## Calculated effective electron mass and density of crystals that contain selenium

The following table presents calculated values of the effective electron mass and density for 10 crystals that contain selenium. The calculations were performed in SIESTA with RPBE.

| crystal | electron mass (mₑ) | density (g/cm³) |
|---|---|---|
| ZnHgSeS (R3m) | 0.047 | 6.045 |
| ZnBe2Cd3Se5S (P3m1) | 0.132 | 4.735 |
| ZnBe3Se3S (R3m) | 0.396 | 4.070 |
| Zn3Be3Se5S (P3m1) | 0.220 | 4.427 |
| CdPbTeSe (P3m1) | 0.180 | 5.312 |
| ZnBe3TeSe2S (Cm) | 0.288 | 4.247 |
| GaCuSeS (Cc) | 0.082 | 4.543 |
| ZnCd3Sn2Se5S (P3m1) | 0.246 | 4.596 |
| BeCd3Se2S2 (P3m1) | 0.143 | 4.664 |
| Mg5TeSe2S2 (R3m) | 0.222 | 2.776 |

The effective electron mass ranges from 0.047 mₑ for ZnHgSeS to 0.396 mₑ for ZnBe3Se3S. As a general tendency, rather than a rule, the crystals with a higher density are those with a smaller effective electron mass. Compared with GaCuSeS, CdPbTeSe has the higher density (5.312 g/cm³ against 4.543 g/cm³) and nevertheless the larger effective electron mass (0.180 mₑ against 0.082 mₑ), contrary to the tendency. GaCuSeS and ZnCd3Sn2Se5S have nearly the same density (4.543 g/cm³ and 4.596 g/cm³), yet their effective electron mass differs clearly (0.082 mₑ against 0.246 mₑ). Volumes calculated with RPBE tend to be slightly larger than measured values, so that the resulting densities are slightly underestimated.